**Computed effective electron mass, band gap and mean nearest-neighbour distance for crystals that contain strontium**

In VASP, with r2SCAN, the effective electron mass, band gap and mean nearest-neighbour distance were calculated for 11 crystals that contain strontium, and the table reports the results.

```
crystal     structure  electron mass (mₑ)  band gap (eV)  mean nearest-neighbour distance (Å)
Sr3CaSe4        Pm-3m               0.396          2.617                               3.1016
SrCa2As2        P-3m1               0.710          1.897                               2.9945
Sr6Si2SO         C2/m               0.294          0.923                               2.7237
Na2SrSiS4       P-42c               0.501          2.689                               2.4436
SrCaZr2O6      P4/mmm               0.519          3.877                               2.2314
Sr2ZrHfO6      P4/mmm               0.520          4.015                               2.2281
SrCaHf2O6       Fm-3m               0.502          4.302                               2.2131
SrCaHfSnO6       Pmmm               0.358          4.369                               2.1965
BaSrZrTiO6       Pmmm               0.660          2.735                               2.1689
Sr2CdSi2O7    P-42_1m               0.461          4.018                               1.8231
SrGeH2O4        I-42d               0.428          4.899                               1.4514
```

At 3.1016 Å, the mean nearest-neighbour distance of Sr3CaSe4 is the largest in the set. That of SrGeH2O4, 1.4514 Å, is the smallest. Taken over the whole table, a smaller band gap is mostly found together with a larger mean nearest-neighbour distance. Compare Sr3CaSe4 and Sr6Si2SO. Although the mean nearest-neighbour distance of Sr3CaSe4 is larger (3.1016 Å against 2.7237 Å), its band gap (2.617 eV) is larger than the 0.923 eV of Sr6Si2SO. It remains open from calculations of this kind whether all these crystals can be made, since some exist only on paper.